### Elastic constant C11, formation energy and bulk modulus of crystals of space group P3m1

This table holds elastic constant C11, formation energy and bulk modulus for 13 crystals of space group P3m1. The values come from PET-OMat-S calculations run in UPET 0.3.1.

| crystal | C11 (GPa) | formation energy (eV/atom) | bulk modulus (GPa) |
|---|---|---|---|
| Mg2Cd4SeS5 | 76 | −0.8812 | 51.8 |
| FeNiPt2 | 345 | −0.0669 | 207.3 |
| Ti3Pt3SiGe2 | 251 | −0.8989 | 158.9 |
| NiRhRu | 445 | 0.0950 | 239.0 |
| HfTiNbN3 | 414 | −1.5119 | 264.2 |
| Zn4Hg4SeS7 | 80 | −0.4250 | 55.5 |
| AlGaBN3 | 307 | −0.7517 | 212.8 |
| Co2RhRu | 389 | 0.0890 | 215.9 |
| Co5Ni3SiGe3 | 279 | −0.2217 | 164.9 |
| NiCuSnBi | 126 | −0.0410 | 83.2 |
| Ta3Nb5P8 | 274 | −0.9647 | 189.8 |
| Mg2Cu4Te3S3 | 67 | −0.4674 | 55.2 |
| Mg2HgAs2 | 82 | −0.3045 | 52.9 |

The highest elastic constant C11 in the table belongs to NiRhRu, at 445 GPa. At the other end is Mg2Cu4Te3S3, with 67 GPa. Crystals with a higher bulk modulus mostly have a higher elastic constant C11 as well. The tendency does not hold for HfTiNbN3 and NiRhRu. The bulk modulus of HfTiNbN3 is higher, at 264.2 GPa against 239.0 GPa, but its elastic constant C11 is lower: 414 GPa against 445 GPa.

These results do not show that each crystal can be made. Some of them exist only on paper.